# Results for sheets that contain selenium: mean nearest-neighbour distance and layer spacing

The table lists the mean nearest-neighbour distance and layer spacing of 8 sheets that contain selenium, as calculated at the r2SCAN+D3(BJ)-ATM level with the unnamed plane-wave code.

```
crystal                          form  mean nearest-neighbour distance (Å)  layer spacing (Å)
Y2Te2Se       turned 180°, Te over Te                                 2.97            10.9138
Bi2Sb2Te3Se3                 3 layers                                 2.91            10.1801
Sn4Se5S3                     3 layers                                 2.64             6.1908
Sn2SeS3                      2 layers                                 2.59             6.0975
NbMoSe4                      3 layers                                 2.55             6.4116
TiSnSe2S2                    3 layers                                 2.51             6.0566
Ga2TeSe                      4 layers                                 2.50             8.3106
Nb2PdSe2S4                   2 layers                                 2.43             6.0224
```

A larger layer spacing is, in most cases, accompanied by a larger mean nearest-neighbour distance. Ga2TeSe goes against this: its layer spacing is larger than that of Sn2SeS3 (8.3106 Å against 6.0975 Å), yet its mean nearest-neighbour distance is smaller (2.50 Å against 2.59 Å). The extremes of the mean nearest-neighbour distance are given by Y2Te2Se with 2.97 Å at the upper end and by Nb2PdSe2S4 with 2.43 Å at the lower end.